Using VASP with PBE, we computed the distance to the site's neighbours, maximum gap near the Fermi level and change in volume per atom of 10 point defects in crystals that contain oxygen. The table summarizes the results.

```
crystal,crystal structure,defect,mean distance to neighbours (Å),max. gap near the Fermi level (eV),change in volume (%)
Si3SnO8,P2/m,"Sb-doped, cell of 48 atoms",2.0776,1.87,3.9
NaNbO3,R3c,8.33% N,1.9746,1.33,1.1
LaScAlBiO6,R3,"Zn-doped, cell of 40 atoms",2.1028,2.28,1.3
BaSnO3,cubic perovskite,"Sr-doped, cell of 40 atoms",2.9198,0.40,-0.7
Sr2TiSnO6,I4/m,"Sb-doped, cell of 40 atoms",2.0981,1.94,0.7
ZrSO,P2_13,"Cl-doped, cell of 24 atoms",2.9486,2.50,0.3
Si2SnO6,C2,"Ga-doped, cell of 36 atoms",1.8466,3.19,-0.7
ZnO,wurtzite,5.56% Al,1.8147,0.75,-0.2
Zr3HfO8,Amm2,12.5% N,2.1092,2.78,1.0
ZnBeO2,P3m1,"Cd-doped, cell of 36 atoms",2.1293,1.93,2.1
```

Here the change in volume per atom does not follow the distance to the site's neighbours in any obvious way. The distance to the site's neighbours of Sb-doped Si3SnO8 is 2.0776 Å and that of Zr3HfO8 with 12.5% N is 2.1092 Å, nearly equal, but the changes in volume per atom differ clearly, 3.9 % versus 1.0 %.